The table lists the substitution energy and change in volume per atom of 8 point defects in crystals that contain tantalum, calculated with SevenNet-l3i5+D3(BJ) in SevenNet.

| crystal | crystal structure | defect | substitution energy (eV) | change in volume (%) |
|---|---|---|---|---|
| TaBiO4 | P-1 | Ge-doped, cell of 24 atoms | 1.3 | -1.7 |
| Lu2TaNbO8 | P2 | N-doped, cell of 24 atoms | 5.0 | 0.5 |
| TaAs | I4_1md | Zr-doped, cell of 36 atoms | -1.1 | 0.6 |
| Ta3N5 | Cmcm | Sn-doped, cell of 48 atoms | 3.9 | 0.7 |
| LiTaO3 | R3c | Re-doped, cell of 40 atoms | 6.5 | 1.3 |
| ScTaSiGeO8 | I-4m2 | Zr-doped, cell of 48 atoms | -0.2 | 1.6 |
| TaAlFe2 | Heusler | Au-doped, cell of 32 atoms | 1.3 | 1.8 |
| Ta2O5 | C2/m | N-doped, cell of 28 atoms | 4.5 | 2.2 |

The values show no clear connection between substitution energy and change in volume per atom. Re-doped LiTaO3 has the highest substitution energy (6.5 eV) and Zr-doped TaAs the lowest (-1.1 eV).

The energies listed are for neutral defects, where atoms are exchanged with the pure elements.